# Crystals that contain aluminium: transverse speed of sound and Poisson's ratio

Listed below are the transverse speed of sound and Poisson's ratio of 14 crystals that contain aluminium, as calculated in MACE 0.3.16 with MACE-MPA-0. Whether each of these crystals can actually be prepared is not determined by calculations of this type, and several exist only on paper.

| crystal | structure | transverse speed of sound (km/s) | Poisson's ratio |
|---|---|---|---|
| YAl3 | Cu3Au type | 4.1 | 0.18 |
| Sr2NbAlO6 | P4/mmm | 4.3 | 0.24 |
| La2ScAlO6 | P4/mmm | 4.1 | 0.26 |
| Al2GaIn3N6 | Cm | 3.5 | 0.28 |
| AlGa5In2As8 | Cm | 2.3 | 0.30 |
| AlGa5BiAs5 | P3m1 | 2.2 | 0.31 |
| AlNi | P4/mmm | 3.4 | 0.32 |
| TiNbAl2 | Cmmm | 3.5 | 0.32 |
| Y2AlGa2N5 | R-3m | 3.3 | 0.34 |
| Al8Cu3Ir | C2 | 2.8 | 0.34 |
| YAlAu | half-Heusler | 1.7 | 0.35 |
| Al6Cu5Rh | Pmmm | 2.5 | 0.37 |
| AlGa | Aem2 | 2.0 | 0.37 |
| AlOs2Mo | Heusler | 2.5 | 0.39 |

The Poisson's ratio and the transverse speed of sound tend to move in opposite directions: crystals with a higher Poisson's ratio mostly show a lower transverse speed of sound. The tendency does not hold for Y2AlGa2N5 and AlGa5In2As8. The Poisson's ratio is 0.34 for Y2AlGa2N5 and 0.30 for AlGa5In2As8, but the transverse speed of sound of Y2AlGa2N5, 3.3 km/s, is higher than the 2.3 km/s of AlGa5In2As8. Among these crystals, the Poisson's ratio is highest for AlOs2Mo (0.39) and lowest for YAl3 (0.18).